Lattice thermal conductivity at 300 K and volume per atom of crystals of space group P3m1

We calculated the lattice thermal conductivity at 300 K and volume per atom of 11 crystals of space group P3m1 with PBEsol, using the unnamed plane-wave code. The results are summarized in the table.

```
crystal	lattice thermal conductivity at 300 K (W/(m K))	volume per atom (Å³)
Cd2HgTe3	2.3	34.28
Ga7InN8	97.4	11.84
Cd3TeS2	4.3	27.63
Zn6SeS5	18.6	19.73
ZnCdTe2	3.8	30.98
Cd3HgSe4	2.3	28.32
AlIn2Sb3	10.6	32.72
GaB2As3	55.8	16.34
Cd2HgS3	3.0	24.91
AlGa7N8	128.5	11.26
CdZnS2	7.2	21.87
```

Crystals with a higher lattice thermal conductivity at 300 K tend to have a smaller volume per atom. One exception is AlIn2Sb3. Its lattice thermal conductivity at 300 K of 10.6 W/(m K) is higher than the 3.0 W/(m K) of Cd2HgS3, but its volume per atom, 32.72 Å³, is larger than that of Cd2HgS3, 24.91 Å³. The mean lattice thermal conductivity at 300 K is 93.9 W/(m K) among the 3 crystals that contain gallium and 6.5 W/(m K) among those that do not.